The table below lists the transverse speed of sound and entropy at 298 K of 10 crystals of three elements, all calculated with PET-OMAD-S in UPET.

\begin{tabular}{lrrr}
\hline
crystal & structure & transverse speed of sound (km/s) & entropy at 298 K (J/(K·mol of atoms)) \\
\hline
Sr4Te3Se & Pm-3m & 2.141 & 45.3 \\
VSiGe & I4mm & 4.273 & 23.9 \\
CdSiAs2 & I-42d & 2.481 & 33.9 \\
Sr3CaO4 & Pm-3m & 3.595 & 27.7 \\
SiGeO4 & I4\_1md & 5.481 & 11.3 \\
KCdSb & P4/nmm & 1.619 & 47.2 \\
CaCu2Si2 & Fmmm & 3.618 & 27.5 \\
Rb4ICl3 & Pm-3m & 1.555 & 53.2 \\
Y2MgB6 & R-3m & 5.437 & 14.3 \\
Al3P2N & Cmc2\_1 & 4.466 & 18.3 \\
\hline
\end{tabular}

The highest transverse speed of sound belongs to SiGeO4 (5.481 km/s), the lowest transverse speed of sound to Rb4ICl3 (1.555 km/s). If you list the crystals by transverse speed of sound, the entropy at 298 K comes out in exactly the reverse order, for every crystal.